# The maximum shift of a host atom and density of states near the Fermi level of point defects in crystals that contain carbon

This table covers 14 point defects in crystals that contain carbon. For each, the maximum shift of a host atom and density of states near the Fermi level were computed with PBEsol. Quantum ESPRESSO was used.

| crystal | crystal structure | defect | max. shift of a host atom (Å) | DOS within 0.4 eV of the Fermi level (states/eV per atom) |
|---|---|---|---|---|
| Si4GeC3 | P-43m | C-on-Ge antisite, cell of 32 atoms | 0.278 | 0.07 |
| Si2GeC | R3m | Si vacancy (4-fold site), cell of 27 atoms | 0.439 | 0.15 |
| Zr2Hf2C3N | R-3m | N interstitial, cell of 33 atoms | 0.169 | 0.17 |
| TiC | P6_3/mmc | Ti vacancy, cell of 31 atoms | 0.107 | 0.25 |
| Zr3Hf2CN4 | R3m | Zr vacancy (site 1 of 3), cell of 29 atoms | 0.112 | 0.25 |
| Zr3TiC4 | Pm-3m | Zr vacancy, cell of 31 atoms | 0.087 | 0.26 |
| NbSi2C3 | P3m1 | Si-on-Nb antisite, cell of 24 atoms | 0.205 | 0.26 |
| TiTaC2 | R-3m | N interstitial, cell of 29 atoms | 0.166 | 0.27 |
| ZrHfCN | P3m1 | N vacancy, cell of 35 atoms | 0.127 | 0.31 |
| Nb3CN2 | P-6m2 | C vacancy, cell of 23 atoms | 0.029 | 0.34 |
| TaNbC2 | P4/mmm | Nb-on-Ta antisite, cell of 32 atoms | 0.011 | 0.34 |
| TiNb2AlC2 | P3m1 | Al-on-Ti antisite (6-fold site), cell of 48 atoms | 0.015 | 0.35 |
| ZrNb3C2N2 | P3m1 | C vacancy (next to 3 Nb and 3 Zr), cell of 31 atoms | 0.062 | 0.39 |
| Ti2InC | P6_3/mmc | Ti vacancy, cell of 31 atoms | 0.090 | 0.51 |

Of all entries, the maximum shift of a host atom of the Si vacancy in Si2GeC is largest (0.439 Å). That of the Nb-on-Ta antisite in TaNbC2 is smallest (0.011 Å). A tendency is seen between maximum shift of a host atom and density of states near the Fermi level. Where the maximum shift of a host atom is larger, the density of states near the Fermi level is mostly lower. The Ti vacancy in Ti2InC is an exception. Its maximum shift of a host atom is larger than that of the Nb-on-Ta antisite in TaNbC2 (0.090 Å against 0.011 Å). Yet its density of states near the Fermi level, 0.51 states/eV per atom, is higher than that of the Nb-on-Ta antisite in TaNbC2, 0.34 states/eV per atom. A mean maximum shift of a host atom of 0.307 Å is obtained for the 3 crystals that contain silicon. The remaining crystals give 0.089 Å.